For 7 tungsten interstitials, the table shows the maximum shift of a host atom and defect formation energy. These were obtained from rev-vdW-DF2 calculations in VASP 6.6.1.

```
crystal,crystal structure,defect,max. shift of a host atom (Å),defect formation energy (eV)
WMoSe4,P-3m1,"W interstitial, cell of 37 atoms",1.756,4.77
WMoTe4,P-3m1,"W interstitial, cell of 37 atoms",1.422,3.01
Nb2WMoSe8,Pmm2,"W interstitial, cell of 25 atoms",1.012,1.97
W2Mo2Te3Se5,Cm,"W interstitial, cell of 25 atoms",1.168,4.57
WMo3Te6Se2,P3m1,"W interstitial, cell of 37 atoms",1.076,3.89
WTeSe,P-6m2,"W interstitial, cell of 25 atoms",1.277,4.35
WS2,P6_3/mmc,"W interstitial, cell of 25 atoms",0.972,6.71
```

The data give no clear trend between the maximum shift of a host atom and the defect formation energy.